# Volume per atom, formation energy and density of states near the Fermi level for a set of crystals that contain vanadium

The following table presents calculated values of the volume per atom, formation energy and density of states near the Fermi level for 9 crystals that contain vanadium. The calculations were performed in GPAW 26.7.0 with LDA.

| crystal | volume per atom (Å³) | formation energy (eV/atom) | DOS within 0.2 eV of the Fermi level (states/eV per atom) |
|---|---|---|---|
| VCoTe4 (Cmmm) | 22.619 | −0.126 | 0.98 |
| VAu3 (Cu3Au type) | 16.357 | 0.138 | 0.94 |
| VPt2 (Immm) | 13.854 | −0.567 | 0.67 |
| VNi2 (Immm) | 10.662 | −0.286 | 0.81 |
| Ti3VSi2Ge2 (Pmmm) | 14.115 | −0.481 | 0.66 |
| TiVSi4 (Amm2) | 13.082 | −0.509 | 0.50 |
| NbV3C4 (Pm-3m) | 9.213 | −0.486 | 0.53 |
| Ta2VC3 (Immm) | 10.100 | −0.598 | 0.42 |
| HfTaVC3 (Imm2) | 10.471 | −0.677 | 0.38 |

Of the crystals in the table, VCoTe4 has the largest volume per atom (22.619 Å³) and NbV3C4 the smallest (9.213 Å³). The density of states near the Fermi level and the volume per atom tend to increase together: crystals with a higher density of states near the Fermi level mostly show a larger volume per atom. Compared with Ti3VSi2Ge2, VNi2 has the higher density of states near the Fermi level (0.81 states/eV per atom against 0.66 states/eV per atom) and nevertheless the smaller volume per atom (10.662 Å³ against 14.115 Å³), contrary to the tendency. Averaged over the 3 crystals that contain carbon, the volume per atom is 9.928 Å³. For the others, the mean is 15.115 Å³.

It is generally observed that LDA slightly underestimates volumes relative to measurement, which leads to densities that are slightly too high.